### Computed work function and density of states near the Fermi level for films that contain germanium

Using VASP 6.6.1 with PBE, I obtained the work function and density of states near the Fermi level of 12 films that contain germanium, listed in the table below. The structures used here are those obtained from an earlier relaxation with PBEsol.

```
crystal          crystal structure    film  work function (eV)  DOS within 0.2 eV of the Fermi level (states/eV per atom)
Si4GeC(11-20)                 P3m1   7.3 Å               4.828                                                      0.206
Si2Ge3C(100)                  Imm2   7.2 Å               4.635                                                      0.201
CoPtSiGe(010)               Pmc2_1  18.1 Å               4.634                                                      0.323
PdPtSiGe(010)               P2_1/m   5.4 Å               4.629                                                      0.466
CoPdSiGe(001)                 P2_1  14.1 Å               4.612                                                      0.477
WGe2(001)                   I4/mmm   4.1 Å               4.508                                                      1.242
TiPtGe2(100)                Pmn2_1   5.5 Å               4.441                                                      0.643
HfTiSi2Ge2(100)                 C2   4.3 Å               4.219                                                      0.622
Hf2Si3Ge(100)                   C2   6.6 Å               4.054                                                      0.522
YTiGe(100)                  P4/nmm  10.0 Å               3.585                                                      1.287
ZrAgGe(001)                 I4/mmm  14.3 Å               3.548                                                      0.481
ScGe(110)                     Cmcm  11.1 Å               2.485                                                      0.573
```

The smallest work function in this set is that of ScGe(110) (2.485 eV), and the largest is that of Si4GeC(11-20) (4.828 eV). There is a general tendency for the density of states near the Fermi level to be lower when the work function is larger. For WGe2(001) and ZrAgGe(001), the trend is reversed: WGe2(001) has the larger work function of the two (4.508 eV and 3.548 eV), but the density of states near the Fermi level of WGe2(001) (1.242 states/eV per atom) is higher than that of ZrAgGe(001) (0.481 states/eV per atom). Of the crystals in the table, 7 contain silicon. Their mean work function is 4.516 eV, while that of the others is 3.713 eV.